Table of lattice parameters a: crystals of space group P-4m2

Calculations with vdW-DF-cx in VASP 6.6.1 give the lattice parameters a of the 14 crystals of space group P-4m2 collected in the table. Note the difference in kind: the mean atomic mass comes from the formula, not from the calculations.

| crystal | a (Å) | mean atomic mass (u) |
|---|---|---|
| GeSiC2 | 3.1775 | 31.2 |
| ZrHfO4 | 3.5779 | 55.6 |
| Ge3C | 3.6010 | 57.5 |
| MnFe2Co2Ni7 | 3.5120 | 57.9 |
| HfSnO4 | 3.5664 | 60.2 |
| SiGe3 | 3.9686 | 61.5 |
| Mg2PbP2 | 3.7406 | 63.6 |
| Zn2PbP2 | 3.5418 | 80.0 |
| Cd2PbP2 | 3.8211 | 98.8 |
| Sn2PbP2 | 3.9451 | 101.3 |
| HgCdSe2 | 4.3508 | 117.7 |
| Hg2PbP2 | 3.8484 | 134.1 |
| HgPbSe2 | 4.5519 | 141.4 |
| HgPbTe2 | 4.7614 | 165.7 |

No crystal in the table exceeds HgPbTe2 in lattice parameter a, which reaches 4.7614 Å there, and none falls below GeSiC2, at 3.1775 Å. There is a tendency for lattice parameter a and mean atomic mass to go together: a larger lattice parameter a generally comes with a higher mean atomic mass. Not every pair fits, however. For Ge3C and Zn2PbP2 the lattice parameter a is 3.6010 Å and 3.5418 Å, and the mean atomic mass is 57.5 u and 80.0 u, so the larger lattice parameter a here goes with the lower mean atomic mass. The mean lattice parameter a is 4.3781 Å for the 4 crystals that contain mercury and 3.6452 Å for the rest of the table. Along Zn2PbP2 3.5418 Å, Cd2PbP2 3.8211 Å, Hg2PbP2 3.8484 Å, where one element moves down its group while the rest stay the same, the lattice parameter a increases step by step.